## Crystals of four elements: calculated formation energy and minimum direct gap

I ran MS-B86bl calculations in VASP for 9 crystals of four elements, and the table gives the formation energy and minimum direct gap that came out of them.

| crystal | structure | formation energy (eV/atom) | minimum direct gap (eV) |
|---|---|---|---|
| ZnHgSeS | P3m1 | -0.3599 | 0.4 |
| Ga2InAsP2 | I-4m2 | -0.3024 | 0.9 |
| YInCO | P6_3mc | -1.1094 | 1.2 |
| YScCO | P6_3mc | -1.8092 | 1.5 |
| YAlCO | P6_3mc | -1.6622 | 2.4 |
| YGaCO | P6_3mc | -1.3227 | 2.6 |
| Ba2ZrTiO6 | Fm-3m | -3.1417 | 2.7 |
| Ba2HfTiO6 | Fm-3m | -3.1720 | 2.7 |
| Ba2TiSnO6 | Fm-3m | -2.5896 | 3.0 |

The highest formation energy in the table belongs to Ga2InAsP2, at -0.3024 eV/atom, and the lowest to Ba2HfTiO6, at -3.1720 eV/atom. A higher formation energy usually goes with a smaller minimum direct gap here. YGaCO and YScCO go against this: with -1.3227 eV/atom against -1.8092 eV/atom, YGaCO has the higher formation energy, while its minimum direct gap (2.6 eV) is larger than that of YScCO (1.5 eV). The series YAlCO -1.6622 eV/atom, YGaCO -1.3227 eV/atom, YInCO -1.1094 eV/atom differs in a single element, taken from successive rows of one group, and the formation energy grows from each member to the next. I should add that such calculations leave open whether each of these crystals can be made. Some of them exist only on paper.